Below are mean nearest-neighbour distance, net spin moment per atom, surface energy and work function for 9 films with (111) faces. Every value is a calculated result. The calculations used PBE and were run in GPAW.

```json
[
  {"crystal": "Fe(111)", "crystal structure": "bcc", "film": "4.1 Å", "mean nearest-neighbour distance (Å)": 2.3331, "net moment per atom (μB)": 2.697, "surface energy (J/m²)": 2.7, "work function (eV)": 3.9},
  {"crystal": "CeB6(111)", "crystal structure": "Pm-3m", "film": "7.1 Å", "mean nearest-neighbour distance (Å)": 1.8098, "net moment per atom (μB)": 0.075, "surface energy (J/m²)": 1.6, "work function (eV)": 4.1},
  {"crystal": "Fe3Pd(111)", "crystal structure": "Cu3Au type", "film": "6.5 Å", "mean nearest-neighbour distance (Å)": 2.6027, "net moment per atom (μB)": 2.267, "surface energy (J/m²)": 1.8, "work function (eV)": 4.7},
  {"crystal": "Fe3Pt(111)", "crystal structure": "Cu3Au type", "film": "4.3 Å", "mean nearest-neighbour distance (Å)": 2.6108, "net moment per atom (μB)": 2.328, "surface energy (J/m²)": 1.9, "work function (eV)": 4.8},
  {"crystal": "MnNi3(111)", "crystal structure": "Cu3Au type", "film": "8.2 Å", "mean nearest-neighbour distance (Å)": 2.4865, "net moment per atom (μB)": 1.325, "surface energy (J/m²)": 2.0, "work function (eV)": 4.8},
  {"crystal": "Ag2Ru(111)", "crystal structure": "antifluorite", "film": "10.8 Å", "mean nearest-neighbour distance (Å)": 2.6691, "net moment per atom (μB)": 0.672, "surface energy (J/m²)": 0.8, "work function (eV)": 4.8},
  {"crystal": "Co(111)", "crystal structure": "fcc", "film": "10.2 Å", "mean nearest-neighbour distance (Å)": 2.4561, "net moment per atom (μB)": 1.683, "surface energy (J/m²)": 2.1, "work function (eV)": 5.0},
  {"crystal": "Ni(111)", "crystal structure": "fcc", "film": "8.1 Å", "mean nearest-neighbour distance (Å)": 2.4669, "net moment per atom (μB)": 0.681, "surface energy (J/m²)": 1.9, "work function (eV)": 5.1},
  {"crystal": "VPt3(111)", "crystal structure": "Cu3Au type", "film": "4.5 Å", "mean nearest-neighbour distance (Å)": 2.5490, "net moment per atom (μB)": 0.037, "surface energy (J/m²)": 1.6, "work function (eV)": 5.4}
]
```

The net spin moment per atom and the surface energy mostly rise together. Where the net spin moment per atom is larger, the surface energy is usually higher too. The tendency does not hold for every pair. For Fe3Pd(111), the net spin moment per atom is larger than for MnNi3(111) (2.267 μB and 1.325 μB), but the surface energy is lower (1.8 J/m² and 2.0 J/m²). The comparison of Fe3Pt(111) with Co(111) gives another exception. Fe3Pt(111) reaches the larger net spin moment per atom of the two, with 2.328 μB for Fe3Pt(111) and 1.683 μB for Co(111). For surface energy, the value of Fe3Pt(111) is lower, with 1.9 J/m² for Fe3Pt(111) and 2.1 J/m² for Co(111). Of all crystals in the table, Fe(111) has the largest net spin moment per atom, with 2.697 μB. VPt3(111) has the smallest, with 0.037 μB. For Ag2Ru(111) the net spin moment per atom is 0.672 μB, and for Ni(111) it is 0.681 μB. These are close. The surface energy is 0.8 J/m² and 1.9 J/m², which is a clear difference.